Results for crystals of space group Fd-3m: mean nearest-neighbour distance, Fermi velocity and maximum zone-centre phonon frequency without LO shift

Values of mean nearest-neighbour distance, Fermi velocity and maximum zone-centre phonon frequency without LO shift were calculated for 9 crystals of space group Fd-3m using PBEsol in VASP 6.6.1 and are tabulated here.

| crystal | mean nearest-neighbour distance (Å) | mean Fermi velocity (×10⁵ m/s) | max. phonon at Γ, no LO shift (cm⁻¹) |
|---|---|---|---|
| VW | 2.65 | 5.2 | 292.0 |
| LiPb | 3.17 | 6.3 | 218.6 |
| NbW | 2.77 | 7.6 | 254.9 |
| AlCu | 2.59 | 8.3 | 328.0 |
| LiCd | 2.86 | 10.4 | 334.6 |
| MgCd | 3.00 | 12.3 | 222.6 |
| ZnCu | 2.53 | 13.0 | 212.8 |
| CdCu | 2.73 | 13.6 | 169.8 |
| ZnCd | 2.87 | 15.3 | 120.7 |

In general, a higher Fermi velocity goes with a lower maximum zone-centre phonon frequency without LO shift in this table. The tendency does not hold for LiCd and LiPb. Although LiCd has a higher Fermi velocity (10.4 ×10⁵ m/s against 6.3 ×10⁵ m/s), its maximum zone-centre phonon frequency without LO shift is higher (334.6 cm⁻¹ against 218.6 cm⁻¹). Across the table, LiCd is at the top end of the maximum zone-centre phonon frequency without LO shift range with 334.6 cm⁻¹, and ZnCd is at the bottom end with 120.7 cm⁻¹.